# Computed values of band gap, formation energy and volume per atom for crystals of three elements

Calculated values of band gap, formation energy and volume per atom are given below for 12 crystals of three elements. All were obtained with PBEsol+D3(BJ) using VASP 6.6.1.

```
crystal          structure  band gap (eV)  formation energy (eV/atom)  volume per atom (Å³)
As2TeC2              P-3m1           0.00                        0.82                  15.4
ZnGeN2               P-6m2           0.00                        0.55                  12.3
InBP2                P-4m2           0.00                        0.06                  17.1
In2AsP                 R3m           0.15                       -0.13                  26.0
AlBP2                P-4m2           0.42                       -0.22                  15.3
In2TeSe                R3m           0.20                       -0.30                  30.1
Al4As3P              P-43m           1.18                       -0.40                  21.7
Cd4Se3S              P-43m           0.64                       -0.52                  26.5
Zn2In2S5               R3m           0.31                       -0.70                  20.9
In2CdO4             spinel           1.01                       -1.56                  13.7
MgIn2O4             spinel           1.99                       -2.02                  12.6
SrSnO3    cubic perovskite           1.53                       -2.45                  13.2
```

The volume per atom ranges from 12.3 Å³ for ZnGeN2 to 30.1 Å³ for In2TeSe. The values in the table give no indication of a clear link between the volume per atom and the band gap.